The minimum optical phonon frequency and volume per atom of crystals that contain beryllium

The table below lists the minimum optical phonon frequency and volume per atom of 6 crystals that contain beryllium, all calculated with r2SCAN+rVV10 in the unnamed code.

```
crystal  structure  min. optical phonon at Γ (cm⁻¹)  volume per atom (Å³)
BePbS2      I4/mcm                              -58                 19.05
Be2PtRu     P4/mmm                              116                 10.85
Be3HgO4      I-42m                              149                  8.91
Be3CoO4      I-42m                              258                  7.90
CaBe3O4      I-42m                              263                  8.60
MgBe3O4      I-42m                              352                  7.89
```

There is a general tendency in the table for a higher minimum optical phonon frequency to go along with a smaller volume per atom. Compare CaBe3O4 and Be3CoO4: the minimum optical phonon frequency is higher for CaBe3O4 (263 cm⁻¹, against 258 cm⁻¹), while the volume per atom is larger (8.60 Å³, against 7.90 Å³). Of all the crystals in the table, BePbS2 has the largest volume per atom, at 19.05 Å³, and MgBe3O4 has the smallest, at 7.89 Å³. In the table of phonon frequencies, a negative number marks an imaginary frequency. Such a value means that the structure is not stable in the form shown.